# Computed maximum gap near the Fermi level and maximum atomic spin moment for point defects in crystals that contain fluorine

The maximum gap near the Fermi level and maximum atomic spin moment of the 8 point defects in crystals that contain fluorine in the following table are calculated values, obtained with PBE as implemented in CP2K 2026.2.

```
crystal  crystal structure                                                               defect  max. gap near the Fermi level (eV)  max. spin moment of an atom (μB)
PbF2              fluorite                                           Na-doped, cell of 24 atoms                                 4.4                              0.06
AgHF2                 R-3m                                         Ag vacancy, cell of 51 atoms                                 1.9                              0.08
KAuF4               I4/mcm                                          K vacancy, cell of 23 atoms                                 2.4                              0.12
NaBiF4                R-3m                                            O-doped, cell of 24 atoms                                 2.9                              0.62
KNbF6             P4_2/mcm                                           Mo-doped, cell of 32 atoms                                 3.8                              0.92
Cs2RbF3               Fmmm  Se-doped, −1.2% biaxial strain in the (110) plane, cell of 30 atoms                                 3.3                              0.93
AlF3             ReO3 type                                           Ti-doped, cell of 32 atoms                                 4.7                              1.01
VF2               P4_2/mnm                                          F vacancy, cell of 23 atoms                                 0.3                              3.41
```

Of all the crystals in the table, the F vacancy in VF2 shows the largest maximum atomic spin moment (3.41 μB) and Na-doped PbF2 the smallest (0.06 μB). No evident connection between the maximum atomic spin moment and the maximum gap near the Fermi level emerges from these data.